**Mean nearest-neighbour distance, layer spacing and energy above the bulk for sheets that contain tin**

This table gives the mean nearest-neighbour distance, layer spacing and energy above the bulk of 8 sheets that contain tin. The values come from PET-OMat-S+D3(BJ) calculations run in UPET 0.3.1.

```
crystal	form	mean nearest-neighbour distance (Å)	layer spacing (Å)	energy above the bulk (J/m²)
SnS2	2 layers	2.58	5.87	0.33
TiSn2S6	2 layers	2.50	5.73	0.37
SnSeS	3 layers	2.64	5.93	0.36
ZrSnSe2S2	3 layers	2.60	5.91	0.39
ZnSn3O4	2 layers	2.10	4.63	0.42
PtSnSe2S2	3 layers	2.48	5.33	0.51
SnO	2 layers	2.15	5.67	0.41
Sn2AsPCl2	2 layers	2.43	6.46	0.31
```

Among these crystals, the energy above the bulk is highest for PtSnSe2S2 (0.51 J/m²). It is lowest for Sn2AsPCl2 (0.31 J/m²). Crystals with a higher energy above the bulk mostly have a smaller layer spacing. This is a tendency, and exceptions occur. SnSeS and SnS2 go against this tendency. SnSeS has the higher energy above the bulk of the two (0.36 J/m² against 0.33 J/m²). Yet its layer spacing is larger (5.93 Å against 5.87 Å).